Survey of gap between filled and empty levels and change in volume per atom across zinc-doped crystals that contain sulfur

Below are 6 zinc-doped crystals that contain sulfur. For each, the gap between filled and empty levels and change in volume per atom were calculated with r2SCAN, using the unnamed plane-wave code.

```
crystal     crystal structure                                                             defect  gap between filled and empty levels (eV)  change in volume (%)
Cd3Hg2SeS4              I-4m2                                         Zn-doped, cell of 30 atoms                                      0.52                 -1.71
MgIn4HgS8               F-43m                                         Zn-doped, cell of 56 atoms                                      1.48                 -1.06
Mg2AlAgS4               I-42m                                         Zn-doped, cell of 40 atoms                                      2.90                 -0.75
InAgS2                   Fdd2  Zn-doped, −1% biaxial strain in the (110) plane, cell of 32 atoms                                      0.00                 -0.17
BaYCuS3                  Cmcm                                         Zn-doped, cell of 36 atoms                                      0.00                  0.52
AlAg2BS4                  I-4                                         Zn-doped, cell of 40 atoms                                      0.00                  2.53
```

The change in volume per atom and the gap between filled and empty levels tend to move in opposite directions. Where the change in volume per atom is larger, the gap between filled and empty levels is mostly smaller. Compare Zn-doped Mg2AlAgS4 and Zn-doped Cd3Hg2SeS4. The change in volume per atom of Zn-doped Mg2AlAgS4 is larger, at -0.75 % against -1.71 %. Yet its gap between filled and empty levels is larger: 2.90 eV against 0.52 eV.